# Calculated lattice parameter c, mean nearest-neighbour distance, density and density of states near the Fermi level for crystals of space group Pm

This table holds lattice parameter c, mean nearest-neighbour distance, density and density of states near the Fermi level for 9 crystals of space group Pm. The values come from PBEsol calculations run in SIESTA 5.4.2.

| crystal | c (Å) | mean nearest-neighbour distance (Å) | density (g/cm³) | DOS within 0.2 eV of the Fermi level (states/eV per atom) |
|---|---|---|---|---|
| TaCo3Ni3Mo | 5.08 | 2.467 | 11.40 | 0.68 |
| Ti2NiPt3Si2 | 5.39 | 2.437 | 11.50 | 0.64 |
| Ni3PdSi4 | 5.70 | 2.305 | 6.51 | 0.30 |
| CoNi2PtSi4 | 5.77 | 2.299 | 7.99 | 0.28 |
| CoNiPd2Si2Sn2 | 6.40 | 2.387 | 8.21 | 0.32 |
| TiTaSiGe | 6.53 | 2.532 | 8.87 | 0.54 |
| ZrTi2TaSi4 | 6.60 | 2.504 | 6.48 | 0.45 |
| ZrTi2PtSi4 | 6.65 | 2.488 | 6.69 | 0.60 |
| SiGe3Sn4 | 7.47 | 2.573 | 5.23 | 0.10 |

Of all entries, TaCo3Ni3Mo has the highest density of states near the Fermi level (0.68 states/eV per atom) and SiGe3Sn4 the lowest density of states near the Fermi level (0.10 states/eV per atom). In most pairs, the crystal with the higher density of states near the Fermi level also has the higher density. Compare ZrTi2TaSi4 with CoNi2PtSi4. With 0.45 states/eV per atom, ZrTi2TaSi4 has a higher density of states near the Fermi level than CoNi2PtSi4 (0.28 states/eV per atom), and still its density of 6.48 g/cm³ is lower than that of CoNi2PtSi4, which is 7.99 g/cm³.